# Bromine-doped crystals: distance to the site's neighbours, change in volume per atom and substitution energy

Calculations with VASP at the PBE level furnish the distance to the site's neighbours, change in volume per atom and substitution energy of the 9 bromine-doped crystals collected in the following table.

| crystal | crystal structure | defect | mean distance to neighbours (Å) | change in volume (%) | substitution energy (eV) |
|---|---|---|---|---|---|
| IrO2 | P4_2/mnm | Br-doped, cell of 24 atoms | 2.306 | 5.3 | 4.207 |
| Hf2CS | R-3m | Br-doped, cell of 28 atoms | 2.801 | 1.7 | 2.328 |
| Mg4TeSe3 | R3m | Br-doped, −3% biaxial strain in the (0001) plane, cell of 32 atoms | 2.782 | 1.2 | 1.658 |
| Ca3TeC | Pm-3m | Br-doped, cell of 35 atoms | 3.624 | 0.2 | 0.847 |
| S | P3_121 | Br-doped, cell of 27 atoms | 2.543 | 18.4 | 0.588 |
| Cd4Se3S | P-43m | Br-doped, cell of 32 atoms | 2.959 | 2.9 | 0.273 |
| InTe | rock salt | Br-doped, cell of 32 atoms | 3.222 | 1.0 | -0.419 |
| BaSeS | Cc | Br-doped, cell of 24 atoms | 2.953 | 1.1 | -0.571 |
| Cd3TeSe2 | P-3m1 | Br-doped, cell of 24 atoms | 3.076 | -0.2 | -1.291 |

In most cases, the crystal with the larger change in volume per atom of a given pair is the one with the smaller distance to the site's neighbours. Compare Br-doped Cd4Se3S with Br-doped Mg4TeSe3: the change in volume per atom is larger for Br-doped Cd4Se3S (2.9 %, against 1.2 %), whereas the distance to the site's neighbours is larger (2.959 Å, against 2.782 Å).

Of the crystals in the table, Br-doped S has the largest change in volume per atom, at 18.4 %, and Br-doped Cd3TeSe2 the smallest, at -0.2 %. For the other crystals the mean change in volume per atom is 5.9 %, while for the 4 that contain tellurium it is 0.6 %.

The defects are neutral, and their energies refer to atoms exchanged with the pure elements.